Computed mean nearest-neighbour distance, maximum zone-centre phonon frequency without LO shift, minimum optical phonon frequency and formation energy of crystals of two elements

This data set holds 8 crystals of two elements with their mean nearest-neighbour distance, maximum zone-centre phonon frequency without LO shift, minimum optical phonon frequency and formation energy, all calculated with PET-OMat-S using UPET 0.3.1.

```json
[
  {"crystal": "Na3In", "structure": "Fm-3m", "mean nearest-neighbour distance (Å)": 3.40, "max. phonon at Γ, no LO shift (cm⁻¹)": 141.2, "min. optical phonon at Γ (cm⁻¹)": 79, "formation energy (eV/atom)": -0.067},
  {"crystal": "GeSn2", "structure": "I-4m2", "mean nearest-neighbour distance (Å)": 2.74, "max. phonon at Γ, no LO shift (cm⁻¹)": 210.2, "min. optical phonon at Γ (cm⁻¹)": 40, "formation energy (eV/atom)": 0.040},
  {"crystal": "MnRu3", "structure": "R-3m", "mean nearest-neighbour distance (Å)": 2.62, "max. phonon at Γ, no LO shift (cm⁻¹)": 240.9, "min. optical phonon at Γ (cm⁻¹)": -198, "formation energy (eV/atom)": 0.389},
  {"crystal": "RhRu11", "structure": "Amm2", "mean nearest-neighbour distance (Å)": 2.65, "max. phonon at Γ, no LO shift (cm⁻¹)": 259.2, "min. optical phonon at Γ (cm⁻¹)": 121, "formation energy (eV/atom)": -0.003},
  {"crystal": "Cr3Re", "structure": "P4/mmm", "mean nearest-neighbour distance (Å)": 2.54, "max. phonon at Γ, no LO shift (cm⁻¹)": 300.9, "min. optical phonon at Γ (cm⁻¹)": 43, "formation energy (eV/atom)": 0.031},
  {"crystal": "SnS2", "structure": "Fd-3m", "mean nearest-neighbour distance (Å)": 2.60, "max. phonon at Γ, no LO shift (cm⁻¹)": 306.2, "min. optical phonon at Γ (cm⁻¹)": 66, "formation energy (eV/atom)": -0.385},
  {"crystal": "Si5Sn3", "structure": "P3m1", "mean nearest-neighbour distance (Å)": 2.49, "max. phonon at Γ, no LO shift (cm⁻¹)": 433.5, "min. optical phonon at Γ (cm⁻¹)": 35, "formation energy (eV/atom)": 0.205},
  {"crystal": "CrB", "structure": "Cmcm", "mean nearest-neighbour distance (Å)": 1.97, "max. phonon at Γ, no LO shift (cm⁻¹)": 822.6, "min. optical phonon at Γ (cm⁻¹)": 280, "formation energy (eV/atom)": -0.531}
]
```

The formation energy ranged from -0.531 eV/atom for CrB to 0.389 eV/atom for MnRu3. A higher formation energy tended to go with a lower minimum optical phonon frequency in this table. An example that did not follow was RhRu11 against SnS2. The formation energy was -0.003 eV/atom for RhRu11 and -0.385 eV/atom for SnS2, yet the minimum optical phonon frequency of RhRu11 (121 cm⁻¹) was higher than that of SnS2 (66 cm⁻¹).

Imaginary phonon frequencies were listed in the table as negative numbers. Where one appeared, the structure was not stable in the form given.